The table lists 15 films with (11-20) faces with their mean nearest-neighbour distance and surface energy. We calculate all values with PET-OMAD-S in UPET.

```
crystal            crystal structure    film  mean nearest-neighbour distance (Å)  surface energy (J/m²)
Si3SnC4(11-20)                  P3m1   4.8 Å                                 1.85                  2.256
ScGaO3(11-20)                    R3c  10.3 Å                                 1.91                  1.326
Al3GaPN3(11-20)                 P3m1   8.3 Å                                 1.92                  1.064
MgO(11-20)                  wurtzite   5.0 Å                                 1.93                  1.493
AlB3As2P2(11-20)                 R3m   3.4 Å                                 1.95                  0.911
Si3C(11-20)                      R3m   8.3 Å                                 1.99                  0.990
InN(11-20)                  wurtzite   7.2 Å                                 2.10                  1.412
AlInP2(11-20)                    R3m   4.0 Å                                 2.35                  0.687
Ge2SnPb3C2(11-20)               P3m1  10.3 Å                                 2.41                  0.573
GaIn2SbAs2(11-20)               P3m1   4.3 Å                                 2.55                  0.386
IrMo(11-20)                  WC type   8.2 Å                                 2.59                  3.068
GaInSb2(11-20)                  P3m1   6.8 Å                                 2.68                  0.411
HgCdTe2(11-20)                   R3m   4.7 Å                                 2.74                  0.181
SrMg2Bi2(11-20)                P-3m1   4.8 Å                                 2.96                  0.504
BaTl2(11-20)                P6_3/mmc   7.9 Å                                 3.28                  0.527
```

Si3SnC4(11-20) shows the smallest mean nearest-neighbour distance, 1.85 Å. BaTl2(11-20) shows the largest, 3.28 Å. Crystals with a higher surface energy mostly have a smaller mean nearest-neighbour distance. An exception is IrMo(11-20) against AlB3As2P2(11-20): IrMo(11-20) has the higher surface energy of the two (3.068 J/m² against 0.911 J/m²), yet its mean nearest-neighbour distance of 2.59 Å is larger than that of AlB3As2P2(11-20) (1.95 Å).